Table of electron affinity, band gap and ionisation energy for sheets that contain zirconium

Calculated with HSE06 in VASP 6.6.1, the electron affinity, band gap and ionisation energy of 13 sheets that contain zirconium are collected in the table below. All calculations start from structures relaxed with PBE+D3(BJ).

| crystal | form | electron affinity (eV) | band gap (eV) | ionisation energy (eV) |
|---|---|---|---|---|
| ZrSnS4 | 3 layers | 6.213 | 0.959 | 7.17 |
| ZrSn3Se8 | 2 layers | 5.654 | 0.870 | 6.52 |
| Zr2PtSnS8 | single layer | 5.150 | 1.752 | 6.90 |
| ZrS2 | 2 layers | 5.098 | 1.817 | 6.92 |
| ZrSe2 | 3 layers | 5.082 | 0.880 | 5.96 |
| ZrHfS4 | 2 layers | 5.068 | 1.835 | 6.90 |
| ZrHfSe4 | 4 layers | 5.043 | 0.888 | 5.93 |
| ZrHf3Se4S4 | single layer | 4.945 | 1.366 | 6.31 |
| ZrHf3Se8 | 2 layers | 4.911 | 1.038 | 5.95 |
| ZrNCl | 2 layers | 4.398 | 2.856 | 7.25 |
| ZrBrN | single layer | 4.309 | 2.640 | 6.95 |
| ZrGeTe4 | single layer | 3.843 | 1.255 | 5.10 |
| ZrP2H2O6 | 2 layers | 1.611 | 6.109 | 7.72 |

Crystals with a higher ionisation energy mostly have a larger band gap as well. Compared with ZrGeTe4, ZrSn3Se8 has the higher ionisation energy (6.52 eV against 5.10 eV), yet its band gap, at 0.870 eV against 1.255 eV, is smaller.

A mean band gap of 1.008 eV is found for the 5 crystals that contain selenium, against 2.403 eV for the others. With 6.109 eV, ZrP2H2O6 has the largest band gap listed, while ZrSn3Se8 has the smallest at 0.870 eV.